Calculated volume per atom, Debye temperature and shear modulus of crystals of space group Cm

Using LAMMPS 22 Jul 2025 at the rigid-ion Morse level, we obtain the volume per atom, Debye temperature and shear modulus of 12 crystals of space group Cm, listed in the table. Unlike the other columns, the mean atomic mass results from the formula alone.

```
crystal,mean atomic mass (u),volume per atom (Å³),elastic Debye temperature (K),shear modulus (GPa)
MgZnSi2O6,24.18,10.043,694,82
Mg2TiSn3O10,38.29,12.640,541,72
Mg2ZrTi3O10,27.71,12.209,632,72
Mg2Zr3TiO10,33.13,13.292,584,71
Sc2SiGeO7,27.51,12.129,627,71
MgGeO3,28.99,10.879,547,59
MgZnAl4O8,23.26,9.584,489,38
MgZn5O6,37.27,11.700,395,38
Li4SiGeO6,18.71,10.534,520,35
MgZnO2,30.42,11.843,417,34
MgCo3O4,33.14,11.999,391,33
ZrSi2SnO8,32.84,24.220,298,15
```

The Debye temperature is highest for MgZnSi2O6, at 694 K, and lowest for ZrSi2SnO8, at 298 K. The table shows a tendency for the shear modulus to increase with the Debye temperature. A case that does not fit is the comparison of Mg2Zr3TiO10 (Debye temperature 584 K, shear modulus 71 GPa) with Mg2TiSn3O10 (Debye temperature 541 K, shear modulus 72 GPa), where the higher Debye temperature is accompanied by a lower shear modulus.